## Table of calculated band gaps: crystals with the rutile structure

This table gives calculated values, not measured ones: the band gaps of 8 crystals with the rutile structure, obtained with PBE in Elk 10.4.9. The crystal structures come from a prior relaxation with PBEsol. The mean atomic mass in the table follows from the formula and is not a calculated result. The band gaps from PBE tend to be smaller than the measured gaps.

| crystal | mean atomic mass (u) | band gap (eV) |
|---|---|---|
| WO2 | 72 | 0.00 |
| SnSe2 | 92 | 0.00 |
| GeO2 | 35 | 1.62 |
| MnF2 | 31 | 2.20 |
| ZnF2 | 34 | 3.62 |
| HfO2 | 70 | 4.05 |
| CaF2 | 26 | 6.95 |
| MgF2 | 21 | 7.10 |

Crystals with a higher mean atomic mass mostly have a smaller band gap. HfO2 departs from this tendency: its mean atomic mass is higher than that of MnF2 (70 u against 31 u), yet its band gap is larger (4.05 eV against 2.20 eV). Averaged over the 4 crystals that contain fluorine, the band gap is 4.97 eV, compared with 1.42 eV for the rest.